On the distance to the site's neighbours and maximum gap near the Fermi level of point defects in crystals that contain aluminium

The table lists the distance to the site's neighbours and maximum gap near the Fermi level of 9 point defects in crystals that contain aluminium, calculated with PBE in VASP 6.6.1.

| crystal | crystal structure | defect | mean distance to neighbours (Å) | max. gap near the Fermi level (eV) |
|---|---|---|---|---|
| AlInP2 | P3m1 | Pb-doped, cell of 36 atoms | 2.74 | 0.3 |
| AlSb | zinc blende | 12.5% Te | 2.80 | 0.7 |
| AlGaO3 | R32 | Si-doped, cell of 40 atoms | 1.85 | 3.4 |
| ScAlN2 | P3m1 | Zr-doped, cell of 36 atoms | 2.07 | 3.0 |
| Al3SbAs2 | P3m1 | 3.7% Be | 2.35 | 0.7 |
| GaAlP2 | P-4m2 | Si-doped, cell of 32 atoms | 2.30 | 1.5 |
| Al4InSb5 | R3m | Sn-doped, cell of 30 atoms | 2.71 | 0.6 |
| AlIn4P5 | R3m | 8.33% Zn | 2.40 | 0.8 |
| GaAlAs2 | Cm | Sn-doped, cell of 24 atoms | 2.67 | 0.5 |

As a tendency, the maximum gap near the Fermi level is smaller in those crystals whose distance to the site's neighbours is larger. AlSb with 12.5% Te and Sn-doped GaAlAs2 depart from this pattern. The distance to the site's neighbours is larger for AlSb with 12.5% Te (2.80 Å) than for Sn-doped GaAlAs2 (2.67 Å), yet the maximum gap near the Fermi level of AlSb with 12.5% Te, at 0.7 eV, is larger than the 0.5 eV found for Sn-doped GaAlAs2. Of the crystals in the table, AlSb with 12.5% Te has the largest distance to the site's neighbours, 2.80 Å, and Si-doped AlGaO3 the smallest distance to the site's neighbours, 1.85 Å. The 3 crystals that contain antimony have a mean distance to the site's neighbours of 2.62 Å, the others one of 2.34 Å.